## Substitution energy, change in volume per atom and distance to the site's neighbours of tin-doped crystals

This table records the substitution energy, change in volume per atom and distance to the site's neighbours obtained for 7 tin-doped crystals. All values were calculated with PET-OMat-S in UPET.

```
crystal   crystal structure                                                                 defect  substitution energy (eV)  change in volume (%)  mean distance to neighbours (Å)
LiFeAs               P4/nmm                                             Sn-doped, cell of 24 atoms                     1.276                 2.319                           2.6008
Si2GeN4                  Pm                                             Sn-doped, cell of 28 atoms                     3.820                 4.186                           2.0012
GaP                wurtzite  Sn-doped, +0.75% biaxial strain in the (0001) plane, cell of 36 atoms                     1.065                 0.588                           2.5261
SiO2               P4_32_12                                             Sn-doped, cell of 24 atoms                     4.661                 5.312                           1.9440
AlGaO3                  R32                                             Sn-doped, cell of 40 atoms                     2.219                 1.409                           2.0885
GaInBAs3               P3m1                                             Sn-doped, cell of 24 atoms                    −0.008                 1.101                           2.4866
GaN             zinc blende                                             Sn-doped, cell of 54 atoms                     7.818                 4.452                           2.3909
```

Of all entries, the change in volume per atom of Sn-doped SiO2 was largest (5.312 %), and that of Sn-doped GaP was smallest (0.588 %). A larger change in volume per atom generally went together with a higher substitution energy. One exception was Sn-doped LiFeAs: its change in volume per atom was larger than that of Sn-doped AlGaO3 (2.319 % against 1.409 %), yet its substitution energy was lower (1.276 eV against 2.219 eV). Of the entries, 4 contain gallium. Their mean change in volume per atom was 1.887 %, compared with 3.939 % for the others.